## Elemental crystals: density and shear modulus

The table lists the density and shear modulus of 7 elemental crystals. All values were calculated with ADP in LAMMPS 22 Jul 2025.

```
crystal,structure,density (g/cm³),shear modulus (GPa)
Zr,fcc,6.48,25
Zr,hcp,6.54,13
Nb,Fd-3m,8.26,49
Nb,bcc,8.70,52
Ni,fcc,8.94,85
Cu,fcc,8.93,48
Ni,hcp,8.90,70
```

For shear modulus, Ni (fcc) stands at the top with 85 GPa. Zr (hcp) stands at the bottom with 13 GPa. The shear modulus largely follows the density. Crystals with a higher density mostly show a higher shear modulus. An exception is Cu. Its density of 8.93 g/cm³ is higher than the 8.70 g/cm³ of Nb (bcc). Its shear modulus of 48 GPa is lower than the 52 GPa of Nb (bcc). Compare Ni (fcc) and Cu. Their densities, 8.94 g/cm³ and 8.93 g/cm³, are almost equal. Their shear moduli, 85 GPa and 48 GPa, are clearly different.